Listed: band gap and ionisation energy of 9 films that contain zinc. All values were calculated with PBE in SIESTA.

| crystal | crystal structure | film | band gap (eV) | ionisation energy (eV) |
|---|---|---|---|---|
| MgZn2O3(010) | Imm2 | 4.9 Å | 2.015 | 5.68 |
| Mg2ZnCdO4(11-20) | P3m1 | 6.7 Å | 1.771 | 5.60 |
| Zn3Cd2Te2S3(11-20) | R3m | 8.4 Å | 1.679 | 5.38 |
| MgZn3Cd2O6(100) | C2 | 15.2 Å | 0.963 | 5.62 |
| ZnSiN2(11-20) | R3m | 9.2 Å | 1.215 | 5.24 |
| TiZnO3(11-20) | R3c | 5.1 Å | 2.775 | 6.53 |
| MgZnO2(11-20) | R-3m | 4.6 Å | 0.217 | 3.92 |
| MgZn3Te2S2(11-20) | P3m1 | 10.4 Å | 1.925 | 5.28 |
| ZnS(110) | – | 10 Å, S at the surface | 2.554 | 6.00 |

Where the band gap is larger, the ionisation energy is mostly higher too. An exception is MgZn3Te2S2(11-20): its band gap is larger than that of MgZn3Cd2O6(100) (1.925 eV against 0.963 eV), yet its ionisation energy is lower (5.28 eV against 5.62 eV). Of all entries, the ionisation energy is highest for TiZnO3(11-20), at 6.53 eV, and lowest for MgZnO2(11-20), at 3.92 eV.